The table below gives the change in volume per atom and distance to the site's neighbours of 7 point defects in crystals that contain oxygen, calculated with MACE-MPA-0 in MACE.

| crystal | crystal structure | defect | change in volume (%) | mean distance to neighbours (Å) |
|---|---|---|---|---|
| BaSrTi2O6 | Amm2 | 16.7% F | 1.304 | 2.15 |
| Ta2O5 | Cmmm | 25% Bi | 4.747 | 2.11 |
| ScVO4 | I4_1/a | In-doped, cell of 24 atoms | 3.328 | 2.08 |
| Mg2Zn3O5 | R3m | 16.7% Mn | 1.199 | 2.06 |
| HfO2 | P4_2/nmc | 6.25% N, −2% biaxial strain in the (001) plane | 0.065 | 2.04 |
| MgZnO2 | P3m1 | N-doped, cell of 36 atoms | 0.801 | 2.03 |
| CaSb2O6 | P-31m | 4.17% N | 0.600 | 2.03 |

Crystals with a larger change in volume per atom tend, on the whole, to have a larger distance to the site's neighbours as well. An exception can be seen in N-doped MgZnO2, whose change in volume per atom (0.801 %) is larger than that of HfO2 with 6.25% N (0.065 %), while its distance to the site's neighbours (2.03 Å) is smaller than that of HfO2 with 6.25% N (2.04 Å).